Results for indium-doped crystals that contain aluminium: distance to the site's neighbours and substitution energy

Below are calculated values for 16 indium-doped crystals that contain aluminium. The table gives the distance to the site's neighbours and substitution energy, computed with SevenNet-l3i5 in SevenNet.

| crystal | crystal structure | defect | mean distance to neighbours (Å) | substitution energy (eV) |
|---|---|---|---|---|
| AlBN2 | P-4m2 | In-doped, cell of 32 atoms | 2.05 | 4.9 |
| AlN | rock salt | In-doped, cell of 54 atoms | 2.17 | 5.3 |
| ScAlO3 | R32 | In-doped, cell of 40 atoms | 2.19 | 5.0 |
| AlCoCu | half-Heusler | In-doped, cell of 24 atoms | 2.47 | 0.9 |
| Zn3Al2S6 | R3 | In-doped, cell of 33 atoms | 2.52 | 0.9 |
| Al3GaAs3P | R3m | In-doped, cell of 32 atoms | 2.58 | 0.3 |
| SrAlSi | P-6m2 | In-doped, cell of 24 atoms | 2.58 | 0.4 |
| AlGaAsP | Pmm2 | In-doped, cell of 32 atoms | 2.59 | 0.8 |
| AlRu | CsCl type | In-doped, cell of 32 atoms | 2.70 | 2.1 |
| Al2Pt | antifluorite | In-doped, cell of 24 atoms | 2.72 | 0.7 |
| SrAl2Si2 | P-3m1 | In-doped, cell of 30 atoms | 2.76 | 0.8 |
| Zn2AlCuTe4 | I-42m | In-doped, cell of 40 atoms | 2.83 | 0.4 |
| V2AlC | P6_3/mmc | In-doped, cell of 32 atoms | 2.87 | 0.7 |
| Ti3Al | P6_3/mmc | In-doped, cell of 24 atoms | 2.93 | 0.5 |
| Nb3Al5 | Pmmm | In-doped, cell of 32 atoms | 2.95 | 0.7 |
| HfTaAlC | P-3m1 | In-doped, cell of 32 atoms | 3.11 | 0.2 |

- At the top of the range in distance to the site's neighbours is In-doped HfTaAlC, with 3.11 Å. At the bottom is In-doped AlBN2, with 2.05 Å.
- Crystals with a larger distance to the site's neighbours mostly have a lower substitution energy.
- In-doped V2AlC and In-doped Al3GaAs3P break the tendency. With 2.87 Å, In-doped V2AlC has a larger distance to the site's neighbours than In-doped Al3GaAs3P, which has 2.58 Å. Yet the substitution energy of In-doped V2AlC, 0.7 eV, is higher than that of In-doped Al3GaAs3P, 0.3 eV.

The defects carry no charge. Their energies refer to the pure elements as the source and sink of atoms.